# Crystals of space group P-6m2: basal-plane Drude plasma energy and c-axis product of resistivity and mean free path

Here are 7 crystals of space group P-6m2. The columns show basal-plane Drude plasma energy and c-axis product of resistivity and mean free path. These are calculated values. The method is PBE, and the program is Quantum ESPRESSO. The atomic mass column needs no calculation. The formula fixes it.

```
crystal  basal-plane Drude plasma energy (eV)  mean atomic mass (u)  c-axis product of resistivity and mean free path (×10⁻¹⁶ Ω m²)
TaInS2                                    4.0                  90.0                                                           33.98
TaInO2                                    5.4                  81.9                                                          127.40
HfMoN2                                    4.1                  75.6                                                           11.87
ZrHfN2                                    3.4                  74.4                                                            6.80
ZrMoN2                                    3.4                  53.8                                                           19.29
TiMoN2                                    3.9                  43.0                                                           14.25
ZrTiN2                                    3.4                  41.8                                                            8.11
```

The mean atomic mass tends to follow the basal-plane Drude plasma energy. Crystals whose basal-plane Drude plasma energy is higher mostly have a mean atomic mass that is higher. Not every pair fits. TiMoN2 has the higher basal-plane Drude plasma energy, 3.9 eV compared with 3.4 eV for ZrHfN2. Its mean atomic mass, 43.0 u, is lower than the 74.4 u of ZrHfN2.